The following values are calculated, not measured: density of states near the Fermi level, work function and surface energy for 19 films that contain indium, obtained with r2SCAN in VASP.

```
crystal           crystal structure    film  DOS within 0.2 eV of the Fermi level (states/eV per atom)  work function (eV)  surface energy (J/m²)
Ta4InTe4Se4(001)              F-43m  16.5 Å                                                      0.415                4.85                  0.176
GaIn2Te3(100)                  C2/m  12.8 Å                                                      0.348                4.51                  0.205
In2TeSe(11-20)                 R-3m   4.2 Å                                                      0.430                4.89                  0.271
GaInTe2(11-20)                 R-3m   6.4 Å                                                      0.245                4.46                  0.306
In2Ge(110)             antifluorite  11.9 Å                                                      0.513                4.14                  0.398
InAu3Sb2(110)                I4/mmm  11.2 Å                                                      0.443                4.68                  0.463
In3SbTe2(100)                  Immm   6.5 Å                                                      0.541                4.39                  0.465
In2AsP(11-20)                  R-3m   3.9 Å                                                      0.206                4.68                  0.482
In4CuAg(100)                   I422  10.2 Å                                                      0.412                4.05                  0.579
In2Ni3Sb2(001)                 C2/m   9.9 Å                                                      0.420                3.85                  0.667
In2Pd(010)                   I4/mmm   3.7 Å                                                      0.485                3.80                  0.697
InNiAg(11-20)                  P3m1   8.9 Å                                                      0.487                4.44                  0.913
InN(001)                  rock salt   9.3 Å                                                      0.128                4.31                  0.990
Ti2In5(100)                  P4/mbm  14.9 Å                                                      0.817                3.88                  1.211
Hf2In5(100)                  P4/mbm  10.2 Å                                                      0.653                3.83                  1.230
InNi3(0001)                P6_3/mmc   4.2 Å                                                      0.817                4.59                  1.487
ThInNi(10-10)                 P-62m   6.3 Å                                                      1.075                2.99                  1.519
V2In(110)                    I4/mmm   4.5 Å                                                      1.100                4.58                  1.756
Nb8In(100)                   I4/mmm  19.7 Å                                                      1.019                3.86                  2.582
```

The density of states near the Fermi level ranges from 0.128 states/eV per atom for InN(001) to 1.100 states/eV per atom for V2In(110). There is a general tendency for the density of states near the Fermi level to be higher in crystals whose surface energy is higher, with some departures. This does not hold for InN(001) and In2Ge(110). Although the surface energy of InN(001) is higher (0.990 J/m² compared with 0.398 J/m²), its density of states near the Fermi level is lower (0.128 states/eV per atom compared with 0.513 states/eV per atom).